# Computed band gap and formation energy for crystals of space group C222 that contain carbon

This entry gives the calculated band gap and formation energy for 16 crystals of space group C222 that contain carbon, obtained with PBE in VASP. The formula of each crystal fixes its mean atomic mass, so this column is not a calculated result.

\begin{tabular}{lrrr}
\hline
crystal & band gap (eV) & mean atomic mass (u) & formation energy (eV/atom) \\
\hline
Ge2Te6C & 0.00 & 102.54 & 0.4874 \\
Sn2Te6C & 0.00 & 112.78 & 0.4259 \\
Ge2Se6C & 0.00 & 70.12 & 0.2888 \\
Sn2Se6C & 0.00 & 80.36 & 0.2409 \\
TiTaSiC3 & 0.00 & 48.82 & 0.0049 \\
Si8GeSnC10 & 1.32 & 26.81 & -0.0580 \\
Ti8SeC2S & 0.00 & 43.17 & -0.4966 \\
SnC2O6 & 2.13 & 26.53 & -0.8208 \\
GeC2O6 & 3.99 & 21.41 & -0.9101 \\
Hf8C5N & 0.00 & 107.28 & -0.9754 \\
Sn2CO6 & 1.56 & 38.38 & -1.0637 \\
Ge2CO6 & 3.19 & 28.14 & -1.2455 \\
TiC2O6 & 2.70 & 18.65 & -1.5307 \\
ZrC2O6 & 2.91 & 23.47 & -1.6154 \\
Si2CO6 & 5.89 & 18.24 & -2.0779 \\
Ti2CO6 & 3.10 & 22.64 & -2.3368 \\
\hline
\end{tabular}

The table shows a tendency for the mean atomic mass to be lower when the band gap is larger. Compared with TiC2O6, Ge2CO6 has a larger band gap (3.19 eV against 2.70 eV) and still a mean atomic mass that is higher (28.14 u against 18.65 u).